## Computed minimum direct gaps for a set of crystals that contain zirconium

For 7 crystals that contain zirconium, the minimum direct gaps were calculated with HSE06@PBE using GPAW 26.7.0, and the results are gathered in the following table. The calculations start from crystal structures that had already been relaxed with PBEsol. The mean atomic mass listed in the table is not a result of the calculations but follows directly from the chemical formula. Whether all of these crystals can be prepared is not something these calculations reveal, and several of them exist so far only on paper.

```json
[
  {"crystal": "ZrSiC2", "structure": "R3m", "mean atomic mass (u)": 35.8, "minimum direct gap (eV)": 1.81},
  {"crystal": "SrZrN2", "structure": "R-3m", "mean atomic mass (u)": 51.7, "minimum direct gap (eV)": 1.86},
  {"crystal": "CsRbZrI3Br3", "structure": "C2", "mean atomic mass (u)": 103.3, "minimum direct gap (eV)": 3.11},
  {"crystal": "ZrSi2GeO8", "structure": "I-4", "mean atomic mass (u)": 29.0, "minimum direct gap (eV)": 4.15},
  {"crystal": "ZrSi3O8", "structure": "Cmmm", "mean atomic mass (u)": 25.3, "minimum direct gap (eV)": 5.09},
  {"crystal": "BaSrZrSnO6", "structure": "F-43m", "mean atomic mass (u)": 53.1, "minimum direct gap (eV)": 6.15},
  {"crystal": "ZrHf3O8", "structure": "P-42m", "mean atomic mass (u)": 62.9, "minimum direct gap (eV)": 6.50}
]
```

For the crystals considered here, knowing the mean atomic mass says little about the minimum direct gap, as no consistent relation between them can be seen. Of all the crystals listed, ZrHf3O8 shows the largest minimum direct gap (6.50 eV), while the smallest minimum direct gap belongs to ZrSiC2 (1.81 eV). Taken as a group, the 4 crystals that contain oxygen show a mean minimum direct gap of 5.47 eV, compared with 2.26 eV for the others.